## Calculated density of states near the Fermi level, change in volume per atom and substitution energy of point defects in crystals that contain germanium

With r2SCAN in the unnamed code, the density of states near the Fermi level, change in volume per atom and substitution energy were calculated for 11 point defects in crystals that contain germanium. The table collects the results.

| crystal | crystal structure | defect | DOS within 0.4 eV of the Fermi level (states/eV per atom) | change in volume (%) | substitution energy (eV) |
|---|---|---|---|---|---|
| WSiGe | Cm | Bi-doped, cell of 36 atoms | 0.18 | 2.799 | 3.765 |
| Si4GeSn3 | P-43m | Bi-doped, cell of 32 atoms | 0.12 | 2.663 | 1.260 |
| Si3Ge6Sn | R3m | Bi-doped, cell of 30 atoms | 0.14 | 2.560 | 1.390 |
| FeGe | P2_13 | In-doped, cell of 32 atoms | 0.58 | 2.206 | 0.440 |
| Ta2SiGe | Imm2 | Sb-doped, cell of 32 atoms | 0.39 | 1.853 | 1.398 |
| TaGe2 | P6_222 | Sb-doped, cell of 27 atoms | 0.30 | 1.757 | 0.991 |
| Ti3VSi2Ge2 | Pmmm | Sn-doped, cell of 32 atoms | 0.60 | 1.560 | 1.029 |
| Ni8Ge | I4/mmm | Cu-doped, cell of 27 atoms | 1.03 | 0.318 | 0.245 |
| Cr3Ge2 | P-6m2 | Si-doped, cell of 30 atoms | 0.70 | -0.494 | -0.464 |
| Si2GeC | P3m1 | P-doped, cell of 36 atoms | 0.18 | -0.637 | -0.735 |
| Si4GeC3 | Amm2 | As-doped, cell of 32 atoms | 0.10 | -1.554 | -0.660 |

As a tendency, substitution energy and change in volume per atom rise together. Entries with a higher substitution energy generally show a larger change in volume per atom. Against this tendency, Sb-doped Ta2SiGe has a higher substitution energy than Bi-doped Si4GeSn3 (1.398 eV against 1.260 eV) but a smaller change in volume per atom (1.853 % against 2.663 %). Sn-doped Ti3VSi2Ge2 and In-doped FeGe form a further exception. The substitution energy of Sn-doped Ti3VSi2Ge2, 1.029 eV, is higher than the 0.440 eV of In-doped FeGe, whereas the change in volume per atom of Sn-doped Ti3VSi2Ge2, 1.560 %, is smaller than the 2.206 % of In-doped FeGe. The largest change in volume per atom in the table belongs to Bi-doped WSiGe, at 2.799 %, and the smallest to As-doped Si4GeC3, at -1.554 %.